## Elastic constant C11, elastic constant C44 and transverse speed of sound calculated for crystals that contain arsenic

For 15 crystals that contain arsenic, the elastic constant C11, elastic constant C44 and transverse speed of sound were computed at the PBE level with the unnamed plane-wave code. The results are collected in the table. No calculation is required for the mean atomic mass, which is determined by the formula.

\begin{tabular}{lrrrr}
\hline
crystal & mean atomic mass (u) & C11 (GPa) & C44 (GPa) & transverse speed of sound (km/s) \\
\hline
In2SbAs (R3m) & 106.6 & 72.72 & 19 & 1.984 \\
In3AsN2 (I-4m2) & 74.6 & 123.25 & 37 & 2.108 \\
InAs (zinc blende) & 94.9 & 70.03 & 33 & 2.151 \\
In3BAs2P2 (R3m) & 70.9 & 90.41 & 28 & 2.377 \\
Li6BiAs (P4/mmm) & 40.7 & 83.88 & 46 & 2.531 \\
ZnGeAs2 (I-42d) & 72.0 & 93.57 & 48 & 2.697 \\
WSiAs (P4/nmm) & 95.6 & 226.79 & 91 & 2.801 \\
AlInAsP (P3m1) & 61.9 & 109.44 & 28 & 2.841 \\
InBAsP (P-4m2) & 57.9 & 132.82 & 44 & 2.845 \\
LiZnAs (half-Heusler) & 49.1 & 101.01 & 44 & 2.958 \\
AlGaBAs3 (P3m1) & 55.4 & 135.72 & 44 & 3.276 \\
Al2AsP (P3m1) & 40.0 & 136.38 & 34 & 3.739 \\
Al2AsP (P-4m2) & 40.0 & 141.07 & 55 & 3.801 \\
Al5As2P3 (R3m) & 37.8 & 142.93 & 39 & 3.919 \\
Li2TaAsO6 (R3) & 36.6 & 283.11 & 126 & 4.266 \\
\hline
\end{tabular}

The elastic constant C11 ranges from 70.03 GPa for InAs to 283.11 GPa for Li2TaAsO6. The transverse speed of sound is mostly higher where the elastic constant C11 is higher. Against this trend, the transverse speed of sound of WSiAs (2.801 km/s) is lower than that of AlGaBAs3 (3.276 km/s), even though the elastic constant C11 of WSiAs (226.79 GPa) is higher than that of AlGaBAs3 (135.72 GPa).